### Crystals that contain indium compared by minimum direct gap, effective hole mass and density

We calculated the minimum direct gap, effective hole mass and density for 14 crystals that contain indium with r2SCAN in VASP 6.6.1, and the results are listed below. One column is different from the rest: the mean atomic mass follows from the formula and is not a calculated result.

```
crystal,structure,minimum direct gap (eV),hole mass (mₑ),density (g/cm³),mean atomic mass (u)
YSc2InN4,Cm,1.8,0.663,5.8,43.7
TaInPt,half-Heusler,1.2,0.274,13.5,163.6
AlGa3InP5,R3m,1.6,0.317,3.9,50.6
YAl2InN4,P2/m,2.0,0.601,6.0,39.2
In2Si2O7,Fd-3m,3.1,1.624,6.3,36.2
LaSc4InN6,C2/m,1.8,0.583,5.5,43.1
LaYIn2O6,P3m1,2.1,5.677,6.8,55.3
YSc4InN6,Cm,1.0,0.431,5.3,39.0
GaIn3N4,Pm,0.4,0.141,6.7,58.8
Al2GaInN4,P3m1,1.5,0.694,5.1,36.8
In2Sn2O7,Fd-3m,1.1,0.899,7.1,52.6
LiInTe2,R3m,0.4,0.416,4.7,94.2
GaInCdTe4,P222,1.0,0.269,5.5,115.3
LaInO3,Pnma,3.5,1.050,7.1,60.3
```

As a general tendency, the effective hole mass is larger where the minimum direct gap is larger. LaSc4InN6 and In2Sn2O7 go against this. With 1.8 eV, LaSc4InN6 has the larger minimum direct gap (for In2Sn2O7 it is 1.1 eV), but the effective hole mass of LaSc4InN6, 0.583 mₑ, is smaller than that of In2Sn2O7, 0.899 mₑ. TaInPt and YSc4InN6 are another exception: TaInPt has the larger minimum direct gap (1.2 eV against 1.0 eV), yet its effective hole mass is smaller than that of YSc4InN6 (0.274 mₑ against 0.431 mₑ).